# Crystals with the antifluorite structure: calculated lattice parameter a, elastic constant C11, bulk modulus and Young's modulus

Here you find 7 crystals with the antifluorite structure with their lattice parameter a, elastic constant C11, bulk modulus and Young's modulus, each calculated with LDA in CP2K.

\begin{tabular}{lrrrr}
\hline
crystal & a (Å) & C11 (GPa) & bulk modulus (GPa) & Young's modulus (GPa) \\
\hline
Al2Co & 5.5436 & 213.9 & 130.78 & 144.6 \\
Zn2Ge & 5.8699 & 89.1 & 78.06 & 37.6 \\
Mg2Si & 6.2964 & 127.9 & 56.88 & 114.7 \\
Na2Te & 7.1485 & 36.6 & 21.18 & 30.8 \\
K2Te & 7.9610 & 26.5 & 16.17 & 18.9 \\
Rb2Te & 8.3098 & 23.0 & 14.49 & 15.2 \\
Cs2Te & 8.6831 & 20.7 & 13.78 & 9.8 \\
\hline
\end{tabular}

The bulk modulus ranges from 13.78 GPa for Cs2Te up to 130.78 GPa for Al2Co. The order by lattice parameter a is the exact reverse of the order by bulk modulus. The mean bulk modulus is 16.41 GPa for the 4 crystals that contain tellurium and 88.57 GPa for the rest. Only one element changes in Na2Te 21.18 GPa, K2Te 16.17 GPa, Rb2Te 14.49 GPa, Cs2Te 13.78 GPa, moving down its group, and each step lowers the bulk modulus.